Here we look at 17 films that contain aluminium. The table shows their electron affinity, minimum direct gap and ionisation energy. We calculated these values with HSE06@PBE, using GPAW 26.7.0. All structures had been relaxed in advance. That relaxation used r2SCAN, a different method.

<table>
<tr><th>crystal</th><th>crystal structure</th><th>film</th><th>electron affinity (eV)</th><th>minimum direct gap (eV)</th><th>ionisation energy (eV)</th></tr>
<tr><td>GaAlAs2(010)</td><td>Cm</td><td>10.0 Å</td><td>3.61</td><td>2.272</td><td>5.7</td></tr>
<tr><td>AlGa4As5(100)</td><td>Imm2</td><td>8.1 Å</td><td>3.73</td><td>1.689</td><td>5.4</td></tr>
<tr><td>AlGaS3(001)</td><td>C2/m</td><td>13.5 Å</td><td>4.56</td><td>2.664</td><td>7.2</td></tr>
<tr><td>Al2GaAs3(100)</td><td>Imm2</td><td>12.1 Å</td><td>3.89</td><td>2.006</td><td>5.6</td></tr>
<tr><td>Li3Al2GaO6(010)</td><td>C2/m</td><td>4.3 Å</td><td>2.62</td><td>4.104</td><td>6.7</td></tr>
<tr><td>NbAlO4(001)</td><td>C2/m</td><td>6.2 Å</td><td>2.37</td><td>5.750</td><td>8.1</td></tr>
<tr><td>Al2InP3(100)</td><td>Imm2</td><td>4.0 Å</td><td>3.36</td><td>3.067</td><td>6.3</td></tr>
<tr><td>AlInAsP(11-20)</td><td>P3m1</td><td>8.2 Å</td><td>3.47</td><td>2.412</td><td>5.8</td></tr>
<tr><td>Al3Ga2P5(010)</td><td>Cm</td><td>3.9 Å</td><td>3.45</td><td>3.072</td><td>6.4</td></tr>
<tr><td>Al2InSb3(11-20)</td><td>P3m1</td><td>8.9 Å</td><td>3.73</td><td>1.757</td><td>5.1</td></tr>
<tr><td>AlGa3P2N2(010)</td><td>Cm</td><td>7.0 Å</td><td>3.46</td><td>2.628</td><td>6.1</td></tr>
<tr><td>Al2SbAs(110)</td><td>–</td><td>9 Å, As at the surface</td><td>3.80</td><td>1.598</td><td>5.3</td></tr>
<tr><td>AlGaSbAs(11-20)</td><td>P3m1</td><td>8.4 Å</td><td>3.71</td><td>2.019</td><td>5.3</td></tr>
<tr><td>Al2GaSb2As(100)</td><td>Imm2</td><td>8.6 Å</td><td>3.75</td><td>1.707</td><td>5.3</td></tr>
<tr><td>AlInP2(100)</td><td>P-4m2</td><td>6.0 Å</td><td>4.62</td><td>1.462</td><td>5.8</td></tr>
<tr><td>AlP(10-10)</td><td>wurtzite</td><td>10.0 Å</td><td>3.52</td><td>2.768</td><td>6.1</td></tr>
<tr><td>Al4GaSb5(010)</td><td>Imm2</td><td>10.9 Å</td><td>3.93</td><td>1.756</td><td>5.0</td></tr>
</table>

There is a tendency in the table. Crystals with a larger minimum direct gap generally show a smaller electron affinity. It holds for most crystals, but not necessarily for all. Take AlGaS3(001) and AlGa4As5(100) as a counterexample. Their minimum direct gap values are 2.664 eV and 1.689 eV. Their electron affinity values are 4.56 eV and 3.73 eV. So AlGaS3(001) has the larger minimum direct gap, but its electron affinity is larger. Compare AlGaS3(001) and AlGa3P2N2(010). Their minimum direct gap is almost the same, 2.664 eV and 2.628 eV. Their electron affinity is clearly different, 4.56 eV and 3.46 eV. Which crystal has the largest electron affinity? The answer is AlInP2(100), with 4.62 eV. The smallest electron affinity is found for NbAlO4(001), with 2.37 eV.